The following table contains the mean nearest-neighbour distance and density of 10 crystals of three elements. None of the values are measured. They were obtained from calculations with PBE+D3(BJ) in VASP 6.6.1. The mean atomic mass is not a result of the calculations. It follows directly from the chemical formula.

\begin{tabular}{lrrrr}
\hline
crystal & structure & mean nearest-neighbour distance (Å) & density (g/cm³) & mean atomic mass (u) \\
\hline
Sb2Te2Se & C2/m & 2.81 & 6.616 & 116 \\
ReW3Se8 & Pmm2 & 2.53 & 9.591 & 114 \\
TaSn3Se8 & P2/m & 2.66 & 6.457 & 97 \\
Sn3PbO4 & Amm2 & 2.23 & 7.188 & 78 \\
Zn2Au2O5 & P-3m1 & 2.15 & 9.516 & 67 \\
CuSn5O6 & Pmm2 & 2.12 & 6.059 & 63 \\
SrPbF4 & P4/nmm & 2.35 & 6.171 & 62 \\
SiPBr & Ima2 & 2.26 & 2.935 & 46 \\
Mg3ZnO4 & P4mm & 1.99 & 2.895 & 25 \\
ScBN2 & R3 & 1.61 & 2.984 & 21 \\
\hline
\end{tabular}

Among the crystals in the table, ReW3Se8 has the highest density, at 9.591 g/cm³, and Mg3ZnO4 the lowest, at 2.895 g/cm³. Crystals with a higher density tend to have a higher mean atomic mass as well, although the relation is not strict. The comparison of Zn2Au2O5 with Sb2Te2Se runs against this pattern. Although Zn2Au2O5 has a higher density (9.516 g/cm³ versus 6.616 g/cm³), its mean atomic mass of 67 u is lower than that of Sb2Te2Se (116 u). Despite its heavier atoms, Sb2Te2Se has the lower density. Each atom of Sb2Te2Se takes up 29.00 Å³, while each atom of Zn2Au2O5 takes up 11.72 Å³, and this difference accounts for the result. Little separates ReW3Se8 and Zn2Au2O5 in density (9.591 g/cm³ and 9.516 g/cm³), but their mean atomic mass clearly differs, at 114 u and 67 u respectively.